**Crystals of space group P6/mmm that contain boron and their Poisson's ratio, longitudinal speed of sound and c-axis Drude plasma energy**

We report the Poisson's ratio, longitudinal speed of sound and c-axis Drude plasma energy of 6 crystals of space group P6/mmm that contain boron. The values were obtained from PBE calculations in VASP 6.6.1.

| crystal | Poisson's ratio | longitudinal speed of sound (km/s) | c-axis Drude plasma energy (eV) |
|---|---|---|---|
| TaB2 | 0.2306 | 6.9 | 9.28 |
| HfB2 | 0.1365 | 7.2 | 4.60 |
| NbB2 | 0.2117 | 9.1 | 8.48 |
| ZrB2 | 0.1328 | 9.5 | 4.24 |
| MgB2 | 0.1827 | 10.8 | 6.80 |
| VB2 | 0.1686 | 10.9 | 6.53 |

Sorted by c-axis Drude plasma energy, the crystals fall in exactly the same order as when sorted by Poisson's ratio. The series VB2 6.53 eV, NbB2 8.48 eV, TaB2 9.28 eV replaces one element by the next one down its group. The c-axis Drude plasma energy rises with each replacement.